The net spin moments per atom of crystals that contain iron, as calculated

The following table holds calculated values of the net spin moments per atom for 8 crystals that contain iron. The calculations were done with PBE in SIESTA. All structures used here had first been relaxed with PBEsol. No calculation was needed for the mean atomic mass, since it follows from the formula.

```
crystal	mean atomic mass (u)	net moment per atom (μB)
Sr4Fe3MoO12 (P4/mmm)	40.3	0.54
Fe2CoPd (P3m1)	69.3	1.84
Fe3CoAu2 (P3m1)	103.4	1.66
Al4FeHgO8 (F-43m)	35.2	0.29
FeNi4Pt (P3m1)	80.9	0.92
Al3FeCo2Ni2 (I4mm)	46.5	0.64
Fe3Ni5 (Amm2)	57.6	1.37
Fe5CuSe6 (P-3m1)	68.0	0.71
```

Where the mean atomic mass is higher, the net spin moment per atom is mostly larger too. Against this tendency, Fe3CoAu2 has a higher mean atomic mass than Fe2CoPd (103.4 u against 69.3 u) and still a smaller net spin moment per atom (1.66 μB against 1.84 μB). The net spin moment per atom ranges from 0.29 μB for Al4FeHgO8 to 1.84 μB for Fe2CoPd.